Below are maximum gap near the Fermi level, maximum shift of a host atom and outward shift of the neighbours of 16 sulfur vacancies. All values were calculated with GFN1-xTB using tblite.

```
crystal    crystal structure                                                                                defect  max. gap near the Fermi level (eV)  max. shift of a host atom (Å)  mean outward shift of neighbours (Å)
W3MoSe2S6                 Cm                                             S vacancy (site 5 of 6), cell of 35 atoms                                0.80                          0.182                                -0.084
MoS2                P6_3/mmc                 S vacancy, +1.5% biaxial strain in the (0001) plane, cell of 23 atoms                                0.63                          0.151                                -0.091
W4Se5S3                   Cm                                             S vacancy (site 1 of 3), cell of 23 atoms                                0.34                          0.117                                -0.062
W4Se3S5                   Pm                                             S vacancy (site 2 of 5), cell of 23 atoms                                0.21                          0.076                                -0.058
WSeS                       –                                      S vacancy (site 2 of 3), sheet, cell of 26 atoms                                1.32                          0.142                                -0.081
W5Se4S6                   Cm                                             S vacancy (site 5 of 6), cell of 29 atoms                                0.82                          0.137                                -0.069
W3MoSeS7                P3m1                                             S vacancy (site 7 of 7), cell of 47 atoms                                0.28                          0.148                                -0.083
W4TeS7                  P3m1                                             S vacancy (site 7 of 7), cell of 35 atoms                                0.48                          0.117                                -0.099
MoSeS                      –                                                    S vacancy, sheet, cell of 35 atoms                                0.87                          0.220                                -0.099
WMo3Se5S3               P3m1                                             S vacancy (site 3 of 3), cell of 35 atoms                                0.52                          0.193                                -0.154
W3MoS8                  Pmm2                                             S vacancy (site 4 of 4), cell of 23 atoms                                0.25                          0.074                                -0.060
W3MoSe5S3               P3m1                                             S vacancy (site 2 of 3), cell of 35 atoms                                0.52                          0.138                                -0.116
W4SeS7                     –                                      S vacancy (site 2 of 3), sheet, cell of 35 atoms                                1.41                          0.157                                -0.061
WMoSe2S2               P-6m2                 S vacancy, −1.5% biaxial strain in the (0001) plane, cell of 23 atoms                                0.29                          0.077                                -0.052
TiS2                   Fd-3m                                                           S vacancy, cell of 23 atoms                                0.67                          0.385                                 0.350
WMoS4                  P-6m2  S vacancy (next to 3 W), +2.25% biaxial strain in the (0001) plane, cell of 23 atoms                                0.23                          0.074                                -0.061
```

As a rule, the entries with larger maximum shifts of a host atom also show larger maximum gaps near the Fermi level. The trend breaks for the S vacancy in WMo3Se5S3 and the S vacancy in WSeS. Although the maximum shift of a host atom of the S vacancy in WMo3Se5S3 is larger, at 0.193 Å against 0.142 Å, its maximum gap near the Fermi level of 0.52 eV is smaller than the 1.32 eV of the S vacancy in WSeS. The same holds for the S vacancy in TiS2 and the S vacancy in W4SeS7. With 0.385 Å, the S vacancy in TiS2 has a larger maximum shift of a host atom than the S vacancy in W4SeS7 at 0.157 Å, but its maximum gap near the Fermi level of 0.67 eV is smaller than the value of 1.41 eV found for the S vacancy in W4SeS7. The maximum gap near the Fermi level is largest for the S vacancy in W4SeS7 at 1.41 eV and smallest for the S vacancy in W4Se3S5 at 0.21 eV.